## Crystals that contain tin: densities of states near the Fermi level

This file holds densities of states near the Fermi level for 17 crystals that contain tin. The values come from PBE+D3 calculations run in GPAW. The crystal structures were relaxed with PBEsol before these calculations. Note on mean atomic mass: it is derived from the formula alone.

```json
[
  {"crystal": "Si3Ge2SnC2 (Amm2)", "mean atomic mass (u)": 47, "DOS within 0.2 eV of the Fermi level (states/eV per atom)": 0.209},
  {"crystal": "SnP3 (R-3m)", "mean atomic mass (u)": 53, "DOS within 0.2 eV of the Fermi level (states/eV per atom)": 0.228},
  {"crystal": "SnGeSiC (P3m1)", "mean atomic mass (u)": 58, "DOS within 0.2 eV of the Fermi level (states/eV per atom)": 0.053},
  {"crystal": "Li2AuSn (F-43m)", "mean atomic mass (u)": 82, "DOS within 0.2 eV of the Fermi level (states/eV per atom)": 0.239},
  {"crystal": "SnPbNCl (R3m)", "mean atomic mass (u)": 94, "DOS within 0.2 eV of the Fermi level (states/eV per atom)": 0.198},
  {"crystal": "Cd2SnTeSe2 (P-3m1)", "mean atomic mass (u)": 105, "DOS within 0.2 eV of the Fermi level (states/eV per atom)": 0.119},
  {"crystal": "Ga4Sn3Pb (I-42m)", "mean atomic mass (u)": 105, "DOS within 0.2 eV of the Fermi level (states/eV per atom)": 0.491},
  {"crystal": "CeCuSn (P6_3mc)", "mean atomic mass (u)": 107, "DOS within 0.2 eV of the Fermi level (states/eV per atom)": 2.245},
  {"crystal": "CuSn4 (Ccce)", "mean atomic mass (u)": 108, "DOS within 0.2 eV of the Fermi level (states/eV per atom)": 0.427},
  {"crystal": "Ag3Sn (Pmmn)", "mean atomic mass (u)": 111, "DOS within 0.2 eV of the Fermi level (states/eV per atom)": 0.260},
  {"crystal": "Cu2Ag3AuSn2 (Amm2)", "mean atomic mass (u)": 111, "DOS within 0.2 eV of the Fermi level (states/eV per atom)": 0.269},
  {"crystal": "Cu2SnBi (P-6m2)", "mean atomic mass (u)": 114, "DOS within 0.2 eV of the Fermi level (states/eV per atom)": 0.403},
  {"crystal": "In5Sn (C2/m)", "mean atomic mass (u)": 115, "DOS within 0.2 eV of the Fermi level (states/eV per atom)": 0.468},
  {"crystal": "Cd4Sn3Pb (I-42m)", "mean atomic mass (u)": 127, "DOS within 0.2 eV of the Fermi level (states/eV per atom)": 0.563},
  {"crystal": "In4Sn3Pb (I-42m)", "mean atomic mass (u)": 128, "DOS within 0.2 eV of the Fermi level (states/eV per atom)": 0.523},
  {"crystal": "CeAuSn (P6_3mc)", "mean atomic mass (u)": 152, "DOS within 0.2 eV of the Fermi level (states/eV per atom)": 2.390},
  {"crystal": "CeHgSn (P6_3mc)", "mean atomic mass (u)": 153, "DOS within 0.2 eV of the Fermi level (states/eV per atom)": 2.681}
]
```

- Among these crystals, the density of states near the Fermi level of CeHgSn is highest, at 2.681 states/eV per atom. The density of states near the Fermi level of SnGeSiC is lowest, at 0.053 states/eV per atom.
- Crystals with a higher mean atomic mass mostly have a higher density of states near the Fermi level as well. There are exceptions.
- One exception is Ag3Sn. It has a higher mean atomic mass than Ga4Sn3Pb (111 u against 105 u), but its density of states near the Fermi level is lower (0.260 states/eV per atom against 0.491 states/eV per atom).
- Cu2SnBi and CeCuSn are another exception. Cu2SnBi has the higher mean atomic mass (114 u against 107 u), but its density of states near the Fermi level is lower: 0.403 states/eV per atom against 2.245 states/eV per atom.
- For the 3 crystals that contain cerium, the density of states near the Fermi level averages 2.439 states/eV per atom. For the remaining crystals it averages 0.318 states/eV per atom.